For 13 crystals of three elements, the table gives the band gaps as calculated with PBEsol0 in VASP. Before these calculations, we relax the crystal structures with PBEsol. We obtain the mean atomic mass from the formula alone, not from the calculations.

| crystal | structure | mean atomic mass (u) | band gap (eV) |
|---|---|---|---|
| LaAlO3 | R-3c | 43 | 6.2 |
| TiGeO4 | P-3m1 | 31 | 5.6 |
| LiCoO2 | R-3m | 24 | 4.8 |
| ScInO3 | P6_3/mmc | 42 | 4.6 |
| HfTiO4 | I-4m2 | 48 | 4.5 |
| HfPbO3 | P4mm | 87 | 3.9 |
| ZrGeO4 | Cmmm | 38 | 3.7 |
| Ga4InP5 | I-4 | 55 | 2.9 |
| SbSI | P2_1/m | 94 | 2.5 |
| Al8Sb7As | Fmm2 | 71 | 2.4 |
| HfNiGe | half-Heusler | 103 | 1.4 |
| Rb2SnI6 | Fm-3m | 117 | 1.3 |
| HgCdSe2 | P-4m2 | 118 | 1.2 |

We find the largest band gap for LaAlO3, at 6.2 eV, and the smallest band gap for HgCdSe2, at 1.2 eV. On the whole, the crystals with the larger band gap have the lower mean atomic mass. LaAlO3 and LiCoO2 break the tendency. The band gap is larger for LaAlO3 (6.2 eV, against 4.8 eV), while the mean atomic mass is higher for LaAlO3 (43 u, against 24 u). If we take the 7 crystals that contain oxygen, their band gap averages 4.8 eV. The rest average 1.9 eV.